### Results for crystals that contain zinc, Young's modulus, volume per atom and longitudinal speed of sound

All 7 crystals that contain zinc in the table were run through LAMMPS with Stillinger-Weber to obtain their Young's modulus, volume per atom and longitudinal speed of sound.

```
crystal,Young's modulus (GPa),volume per atom (Å³),longitudinal speed of sound (km/s)
Zn2HgTe3 (P6_3mc),48,30.0,3.3
ZnCd3Te2SeS (Cm),68,28.5,4.0
Zn3CdTe2Se2 (Cmm2),75,26.8,4.3
Zn8Te4Se3S (I-4m2),85,25.3,4.8
Zn2Cd2TeSeS2 (Fmm2),85,25.1,4.6
ZnCdHg2S4 (Amm2),72,23.7,4.1
Zn5CdTeSe3S2 (Cm),92,23.6,5.0
```

The largest volume per atom in the table belongs to Zn2HgTe3 (30.0 Å³), the smallest volume per atom to Zn5CdTeSe3S2 (23.6 Å³). There is a general tendency for a larger volume per atom to come with a lower Young's modulus. An exception is Zn8Te4Se3S against ZnCdHg2S4. Its volume per atom is larger (25.3 Å³ against 23.7 Å³), yet its Young's modulus is higher (85 GPa against 72 GPa).